Using the unnamed code, we computed the density of states near the Fermi level and change in volume per atom of 15 point defects in crystals that contain scandium at the r2SCAN level. The results are listed in the table.

```
crystal,crystal structure,defect,DOS within 0.4 eV of the Fermi level (states/eV per atom),change in volume (%)
MgSc,CsCl type,"Cu-doped, cell of 32 atoms",0.978,-1.94
ScCu,CsCl type,"W-doped, cell of 32 atoms",0.734,-1.33
ScInPdPt,F-43m,"Ge-doped, cell of 32 atoms",0.454,-0.95
Y2Sc3N5,R-3m,20% O,0.168,-0.79
YSc4N5,I4/mmm,"Cd-doped, cell of 50 atoms",0.111,-0.58
Sc2BiP,P6_3/mmc,"Sb-doped, cell of 32 atoms",0.405,-0.31
La3ScGe3,P-6m2,"Zr-doped, cell of 28 atoms",0.508,-0.19
ScRu,CsCl type,6.25% Zr,0.761,0.33
ScTaNb2Re2,Imm2,12.5% Zr,0.497,0.84
ScS,rock salt,6.25% Se,0.541,1.07
ScAl,CsCl type,"In-doped, cell of 32 atoms",0.468,1.11
Sc2C,CdI2 type,"Na-doped, cell of 27 atoms",0.672,1.31
ScInCu,P6_3/mmc,"Y-doped, cell of 36 atoms",0.638,1.43
Mg3Sc2Ru,P4/mmm,"Ca-doped, cell of 54 atoms",0.423,2.15
Mg2Sc6O,Fm-3m,"Ca-doped, cell of 36 atoms",1.085,2.26
```

The density of states near the Fermi level and the change in volume per atom vary largely independently of one another in the present data. Among the crystals considered, Ca-doped Mg2Sc6O has the largest change in volume per atom (2.26 %), whereas Cu-doped MgSc has the smallest change in volume per atom (−1.94 %).